Listed: 10 crystals that contain beryllium, with their band gaps from SCAN calculations in VASP 6.6.1. All structures were first relaxed with r2SCAN. No calculation is needed for the mean atomic mass, which follows from the formula.

```
crystal            band gap (eV)  mean atomic mass (u)
Be2GeSnBi4 (I-4)             0.0                   131
Be4InAu3 (R3)                0.0                    93
Be4CdAu3 (R3)                0.0                    92
MgBe4Au3 (R3)                0.0                    81
Be2GeSnAs4 (I-4)             0.9                    64
Be2PbS3 (P-3m1)              0.0                    54
K4BeAsP (R3m)                1.4                    39
NaBeAs (P6_3/mmc)            1.6                    36
BeF2 (P6_222)                8.9                    16
KBe2BH2O3 (R32)              5.2                    13
```

- The 3 crystals that contain gold have a mean band gap of 0.0 eV, the others one of 2.6 eV.
- In most cases, the crystal with the higher mean atomic mass has the smaller band gap.
- Be2GeSnAs4 and Be2PbS3 go against this. Be2GeSnAs4 has the higher mean atomic mass (64 u against 54 u), yet its band gap is larger: 0.9 eV against 0.0 eV.